Calculated with MACE-MPA-0 in MACE, the density and lattice parameter a of 14 crystals of space group P4/mmm that contain hydrogen are collected in the table below. The column of mean atomic mass needs no calculation, since it follows from the formula.

| crystal | density (g/cm³) | mean atomic mass (u) | a (Å) |
|---|---|---|---|
| Na4H3F | 1.725 | 14 | 3.393 |
| LiZnH2 | 3.243 | 19 | 3.604 |
| SrZnH4 | 3.743 | 26 | 3.710 |
| LiMgH2 | 1.182 | 8 | 3.739 |
| SrMgH4 | 2.556 | 19 | 3.753 |
| CdPbH4 | 6.997 | 54 | 3.796 |
| Mg2InTlH6 | 4.906 | 37 | 3.981 |
| LiCdH2 | 4.116 | 30 | 4.018 |
| Mg2AgH3O | 3.571 | 25 | 4.063 |
| BaSrH4 | 3.374 | 38 | 4.295 |
| Cd2AsH | 6.691 | 75 | 4.423 |
| Cd2AgH3O | 6.265 | 50 | 4.508 |
| CaCdAsH | 4.724 | 57 | 4.659 |
| Ca2AsH | 2.958 | 39 | 4.751 |

Where the lattice parameter a is larger, the mean atomic mass is usually higher too. Compare Mg2AgH3O and CdPbH4. Although the lattice parameter a of Mg2AgH3O is larger (4.063 Å against 3.796 Å), its mean atomic mass (25 u) is lower than the 54 u of CdPbH4. On average, the lattice parameter a is 4.611 Å for the 3 crystals that contain arsenic and 3.896 Å for the rest.